Crystals of space group P6_3/mmc: calculated density, minimum direct gap and mean nearest-neighbour distance

Calculations were carried out with VASP at the SCAN level for 11 crystals of space group P6_3/mmc. The density, minimum direct gap and mean nearest-neighbour distance obtained are listed below. The column for the mean atomic mass is given by the formula and does not depend on the calculations.

<table>
<tr><th>crystal</th><th>density (g/cm³)</th><th>mean atomic mass (u)</th><th>minimum direct gap (eV)</th><th>mean nearest-neighbour distance (Å)</th></tr>
<tr><td>LiO</td><td>2.4</td><td>11.5</td><td>2.7</td><td>1.79</td></tr>
<tr><td>NaLiO</td><td>2.5</td><td>15.3</td><td>4.0</td><td>2.10</td></tr>
<tr><td>AlN</td><td>3.5</td><td>20.5</td><td>4.1</td><td>1.90</td></tr>
<tr><td>KO</td><td>2.6</td><td>27.5</td><td>2.8</td><td>2.14</td></tr>
<tr><td>ScN</td><td>3.6</td><td>29.5</td><td>1.6</td><td>2.15</td></tr>
<tr><td>CaHBr</td><td>3.5</td><td>40.3</td><td>4.0</td><td>2.54</td></tr>
<tr><td>NaInO2</td><td>4.6</td><td>42.5</td><td>1.3</td><td>2.13</td></tr>
<tr><td>RbO</td><td>4.1</td><td>50.7</td><td>2.8</td><td>2.22</td></tr>
<tr><td>CsO</td><td>4.9</td><td>74.5</td><td>2.6</td><td>2.31</td></tr>
<tr><td>PbS</td><td>6.2</td><td>119.6</td><td>1.6</td><td>2.87</td></tr>
<tr><td>InI</td><td>3.8</td><td>120.9</td><td>2.4</td><td>3.43</td></tr>
</table>

The extremes of the density are given by PbS with 6.2 g/cm³ at the upper end and by LiO with 2.4 g/cm³ at the lower end. A tendency is observed for the density to be higher where the mean atomic mass is higher. A departure from this tendency is seen for InI and NaInO2. Although the mean atomic mass of InI (120.9 u) is higher than that of NaInO2 (42.5 u), its density is lower, at 3.8 g/cm³ against 4.6 g/cm³. The volume per atom of InI is 52.985 Å³, against 15.178 Å³ for NaInO2. Because density is the mean atomic mass divided by the volume per atom, this larger volume makes InI the less dense crystal, even though its atoms are the heavier.